Quantum ESPRESSO 7.5 calculations at the PBE level were carried out for 12 crystals of space group P3m1, and the resulting Poisson's ratio, elastic constant C11, maximum zone-centre phonon frequency without LO shift and longitudinal speed of sound are tabulated below.

| crystal | Poisson's ratio | C11 (GPa) | max. phonon at Γ, no LO shift (cm⁻¹) | longitudinal speed of sound (km/s) |
|---|---|---|---|---|
| AlGaInP3 | 0.26 | 132.9 | 425.50 | 5.823 |
| AlGaInAs3 | 0.26 | 105.5 | 344.93 | 4.623 |
| ScAlP2 | 0.38 | 99.7 | 380.13 | 6.263 |
| AlGaInSb3 | 0.26 | 78.8 | 302.27 | 3.895 |
| MgZnCdO3 | 0.37 | 154.1 | 568.23 | 5.348 |
| ZnBeCdS3 | 0.31 | 100.2 | 583.88 | 5.155 |
| ZnSiN2 | 0.27 | 301.6 | 989.17 | 7.867 |
| Mg3Zn2CdSe6 | 0.33 | 76.7 | 314.26 | 4.165 |
| B2PN | 0.16 | 443.6 | 952.88 | 12.135 |
| Mg3Se2S | 0.34 | 76.5 | 349.07 | 4.997 |
| LaLuSO2 | 0.32 | 106.2 | 653.88 | 3.309 |
| AlB2SbP2 | 0.20 | 199.7 | 690.18 | 7.263 |

Of all entries, the elastic constant C11 is highest for B2PN (443.6 GPa) and lowest for Mg3Se2S (76.5 GPa). Crystals with a higher maximum zone-centre phonon frequency without LO shift tend to have a higher elastic constant C11 as well. An exception is formed by ScAlP2 and AlGaInAs3: the maximum zone-centre phonon frequency without LO shift of ScAlP2 (380.13 cm⁻¹) is higher than that of AlGaInAs3 (344.93 cm⁻¹), yet its elastic constant C11 (99.7 GPa) is lower than that of AlGaInAs3 (105.5 GPa). Calculations of this kind do not show whether all of these crystals can be made. Some of them exist only on paper.